Ionisation energy, minimum direct gap and electron affinity in films with (010) faces that contain oxygen

We calculated the ionisation energy, minimum direct gap and electron affinity of 12 films with (010) faces that contain oxygen. The method was HSE06@PBE. The program was GPAW. The results are collected in the table below. All structures had been relaxed in advance. That relaxation used LDA, a different method.

| crystal | crystal structure | film | ionisation energy (eV) | minimum direct gap (eV) | electron affinity (eV) |
|---|---|---|---|---|---|
| ZrO2(010) | P2_1/c | 10.4 Å | 4.7 | 3.4 | 1.3 |
| HfO2(010) | P2_1/c | 10.3 Å | 4.7 | 3.2 | 1.5 |
| LaYO3(010) | P2_1/m | 5.6 Å | 4.9 | 4.0 | 1.1 |
| Si2N2O(010) | Cmc2_1 | 11.0 Å | 7.5 | 4.8 | 2.8 |
| SiGeN2O(010) | Cc | 11.2 Å | 7.5 | 3.9 | 3.6 |
| SiO2(010) | Cc | 12.8 Å | 7.7 | 3.7 | 3.9 |
| Na2SO4(010) | Fddd | 11.9 Å | 7.9 | 6.4 | 1.5 |
| ZrSi3O8(010) | Cmmm | 9.4 Å | 7.9 | 4.5 | 3.4 |
| ZrHfO4(010) | Pc | 10.0 Å | 8.2 | 5.4 | 2.9 |
| NbAlO4(010) | Cmmm | 12.9 Å | 8.2 | 3.6 | 4.7 |
| SnSiO4(010) | Cmmm | 12.8 Å | 8.6 | 3.5 | 5.1 |
| HfSiO4(010) | Cmmm | 6.5 Å | 8.6 | 4.1 | 4.5 |

There is a tendency in the table. Crystals with a higher ionisation energy generally show a larger electron affinity. It holds for most crystals, but not necessarily for all. The trend has exceptions, and Na2SO4(010) and SiGeN2O(010) are one example. Na2SO4(010) has a higher ionisation energy than SiGeN2O(010) (7.9 eV versus 7.5 eV). Still, the electron affinity of Na2SO4(010) is smaller (1.5 eV versus 3.6 eV).

ZrHfO4(010) and SiO2(010) give a further exception. Look first at the ionisation energy. ZrHfO4(010) has 8.2 eV, and SiO2(010) has 7.7 eV. Now look at the electron affinity. ZrHfO4(010) has 2.9 eV, and SiO2(010) has 3.9 eV. So the electron affinity of ZrHfO4(010) is smaller, even though its ionisation energy is higher. Which crystal has the largest electron affinity? The answer is SnSiO4(010), with 5.1 eV. The smallest electron affinity is found for LaYO3(010), with 1.1 eV. Now split the table into two groups. 6 crystals contain silicon. Their mean electron affinity is 3.9 eV. The remaining crystals have a mean electron affinity of 2.2 eV.